Each row gives one of 16 crystals of space group Cm that contain sulfur, with the Debye temperature and band gap calculated with PBEsol in the unnamed plane-wave code.

| crystal | elastic Debye temperature (K) | band gap (eV) |
|---|---|---|
| Na2LiTaSe3S | 115 | 2.71 |
| Na3Y3Se5S | 285 | 1.78 |
| Mg2ZnHgTeS3 | 232 | 1.29 |
| Cd6SeS5 | 212 | 0.90 |
| Mg2Zn4Te3S3 | 250 | 0.68 |
| ZnCd3Te2SeS | 191 | 0.49 |
| GaCd2AgSe3S | 203 | 0.46 |
| MgCd2Hg3S6 | 194 | 0.35 |
| Cu2HgSiTeSeS2 | 243 | 0.30 |
| Ge6Te2Se3S | 271 | 0.29 |
| ZnHg3Te2SeS | 160 | 0.00 |
| Hg4Se3S | 148 | 0.00 |
| CdAg2SnTe3S | 164 | 0.00 |
| CdCu2SnSe3S | 234 | 0.00 |
| Cu2HgGeTeSeS2 | 232 | 0.00 |
| Cu2HgSnTeSeS2 | 214 | 0.00 |

The Debye temperature hardly separates Mg2ZnHgTeS3 from CdCu2SnSe3S (232 K against 234 K), while the band gap does (1.29 eV against 0.00 eV). The Debye temperature and the band gap vary here without a clear connection. Averaged over the 3 crystals that contain tin, the band gap is 0.00 eV, against 0.71 eV for the rest.

With PBEsol, calculated band gaps tend to fall short of measured ones.